# Density of states near the Fermi level, maximum shift of a host atom and outward shift of the neighbours of point defects in crystals that contain tin

Calculated values of density of states near the Fermi level, maximum shift of a host atom and outward shift of the neighbours are reported here for 13 point defects in crystals that contain tin. They were obtained with VASP at the PBE level.

```
crystal     crystal structure                                                defect  DOS within 0.4 eV of the Fermi level (states/eV per atom)  max. shift of a host atom (Å)  mean outward shift of neighbours (Å)
IrSn                NiAs type                   Sn-on-Ir antisite, cell of 36 atoms                                                        0.4                           0.21                                 0.106
Si3GeSn2C4                 Cm     Ge-on-Si antisite (next to 2 C), cell of 30 atoms                                                        0.1                           0.08                                 0.076
AuSn                NiAs type                          Sn vacancy, cell of 31 atoms                                                        0.4                           0.13                                 0.040
CoSn2                  I4/mcm                          Co vacancy, cell of 23 atoms                                                        0.6                           0.04                                 0.006
In2Ag4SnSb               Pmm2                   Sb-on-Sn antisite, cell of 32 atoms                                                        0.4                           0.11                                −0.006
Hf10CuSn7               P-31m           Hf vacancy (14-fold site), cell of 35 atoms                                                        0.6                           0.12                                −0.018
Nb3Sn                   Pm-3n                          Sn vacancy, cell of 31 atoms                                                        1.2                           0.04                                −0.038
CdSnTeSe                  R3m                   Sn-on-Te antisite, cell of 28 atoms                                                        0.2                           0.29                                −0.053
SiGe2Sn                  P3m1    Ge-on-Sn antisite (next to 4 Ge), cell of 32 atoms                                                        0.1                           0.14                                −0.118
ZnSnAsP                   R3m                   Zn-on-Sn antisite, cell of 28 atoms                                                        0.2                           0.22                                −0.142
Cu2MoSnS6                  R3     Mo-on-Cu antisite (3-fold site), cell of 30 atoms                                                        0.4                           1.25                                −0.176
Li5Sn2                   R-3m  Li vacancy (next to 4 Li and 4 Sn), cell of 27 atoms                                                        0.2                           0.39                                −0.179
Si3GeSn2                 Imm2  Sn vacancy (next to 2 Si and 2 Sn), cell of 29 atoms                                                        0.2                           0.57                                −0.446
```

On the whole, the outward shift of the neighbours tends to be smaller where the maximum shift of a host atom is larger. The Sn-on-Ir antisite in IrSn and the Sn vacancy in Nb3Sn depart from this trend: the Sn-on-Ir antisite in IrSn has the larger maximum shift of a host atom (0.21 Å against 0.04 Å), yet its outward shift of the neighbours is larger (0.106 Å against −0.038 Å).